Below are the effective hole mass, band gap and effective electron mass of 13 crystals of four elements. We calculated them with LDA, using ABINIT. The calculations used structures already relaxed with a different method, PBE. Mean atomic mass comes from the chemical formula alone. No calculation was needed for it.

```
crystal,structure,hole mass (mₑ),band gap (eV),electron mass (mₑ),mean atomic mass (u)
CsRbCl2O6,R3m,4.14,5.25,1.7,39
RbMg2AgF6,P4/mmm,3.00,2.85,0.6,36
CsRbMg2Cl6,P-6m2,2.03,4.55,0.4,48
BaSr2Ti3O9,P3m1,1.34,2.17,0.9,40
BaSrHf2O6,Fm-3m,1.25,3.54,0.5,68
NaLiV2O4,P-3m1,0.91,0.82,1.3,24
LiYSO,P3m1,0.81,1.99,0.8,36
NaLiNb2O4,P-3m1,0.66,1.46,1.2,35
ZrHfPb2O6,P4mm,0.60,2.16,0.3,78
LiYSeO,P3m1,0.58,1.29,0.8,48
AlGa2AsP2,P3m1,0.19,1.07,0.1,51
CsPbBr2Cl,P4/mmm,0.18,1.65,0.2,107
AlInAsP,Pmm2,0.14,0.69,0.1,62
```

The effective hole mass ranges from 0.14 mₑ for AlInAsP to 4.14 mₑ for CsRbCl2O6. Compare the band gap with the effective hole mass. In most cases the crystal whose band gap is larger also has the larger effective hole mass. CsPbBr2Cl and NaLiV2O4 break the pattern. With 1.65 eV against 0.82 eV, CsPbBr2Cl has the larger band gap. Its effective hole mass of 0.18 mₑ is smaller than the 0.91 mₑ of NaLiV2O4.